### Results for gallium-doped crystals: density of states near the Fermi level and change in volume per atom

The table below lists 6 gallium-doped crystals with their density of states near the Fermi level and change in volume per atom. All values were calculated with r2SCAN+D3(BJ) in the unnamed plane-wave code.

```
crystal  crystal structure                      defect  DOS within 0.4 eV of the Fermi level (states/eV per atom)  change in volume (%)
Nb3In                Pm-3n  Ga-doped, cell of 32 atoms                                                      1.208                -0.943
Nb3Si                Pm-3n  Ga-doped, cell of 32 atoms                                                      1.016                 0.510
Ru                     hcp  Ga-doped, cell of 36 atoms                                                      0.794                 0.196
TiTe2            CdI2 type  Ga-doped, cell of 27 atoms                                                      0.452                 1.046
Ru2B3             P6_3/mmc  Ga-doped, cell of 40 atoms                                                      0.222                 2.684
In3Te4                R-3m  Ga-doped, cell of 28 atoms                                                      0.213                -1.089
```

Looking at the change in volume per atom column, the values range from -1.089 % for Ga-doped In3Te4 up to 2.684 % for Ga-doped Ru2B3. There is no clear connection between the change in volume per atom and the density of states near the Fermi level of these crystals.